Each row of the table is one of 11 crystals of space group Immm, and the columns give its Fermi velocity and volume per atom. The numbers were calculated in VASP 6.6.1 with PBEsol.

```
crystal  mean Fermi velocity (×10⁵ m/s)  volume per atom (Å³)
InBi                               11.5                 28.98
InCd3                              12.5                 22.56
In3Ni                               8.7                 20.52
TaMo3                               7.6                 15.85
ReW3                                6.2                 15.45
TiMo3                               5.2                 15.29
Al2Cu                              10.9                 14.28
NiRh2                               2.8                 12.54
AlCoCu2                             3.4                 11.53
VNi2                                3.5                 10.99
CrNi2                               2.8                 10.48
```

On average, the Fermi velocity is 10.9 ×10⁵ m/s for the 3 crystals that contain indium, and 5.3 ×10⁵ m/s for the rest. As a rule, the volume per atom is larger where the Fermi velocity is higher. This is a tendency, not a strict law. Compare Al2Cu with TaMo3. Although Al2Cu has the higher Fermi velocity (10.9 ×10⁵ m/s, against 7.6 ×10⁵ m/s), its volume per atom of 14.28 Å³ is smaller than the 15.85 Å³ of TaMo3.